Using VASP with r2SCAN, we calculated the maximum atomic spin moments of 13 crystals that contain iron, and the results are collected in the table. Structures used here were relaxed beforehand with PBE+U. Unlike the other columns, the mean atomic mass comes directly from the formula, not from calculation.

```
crystal	mean atomic mass (u)	max. spin moment of an atom (μB)
Ti4FeBi6O18 (Fmm2)	61.7	3.68
Ba3InFeO6 (R-3c)	61.7	4.09
Ba2Fe2CuO5 (Immm)	53.0	3.61
BaInFeF7 (C2/c)	44.1	3.69
MnInFeO4 (Imma)	41.4	4.41
KSrFeO3 (Cmce)	38.4	3.85
Cs2LiFe3F12 (C2/m)	37.1	4.28
Fe2Co3RuO8 (Cm)	37.0	3.94
MnFeSbO6 (P4_2nm)	36.5	4.12
ZnFe4CuO8 (R3m)	34.3	4.07
LiFeCuF4 (P4_122)	28.9	3.71
K2Fe2Si2O7 (P-31m)	27.5	3.67
Li4Al3FeO8 (R-3m)	18.3	4.12
```

Among all entries, MnInFeO4 shows the largest maximum atomic spin moment (4.41 μB) and Ba2Fe2CuO5 the smallest (3.61 μB). No clear relation between maximum atomic spin moment and mean atomic mass appears in this table. Ti4FeBi6O18 and BaInFeF7 have nearly the same maximum atomic spin moment (3.68 μB and 3.69 μB) but clearly different mean atomic mass: 61.7 u against 44.1 u.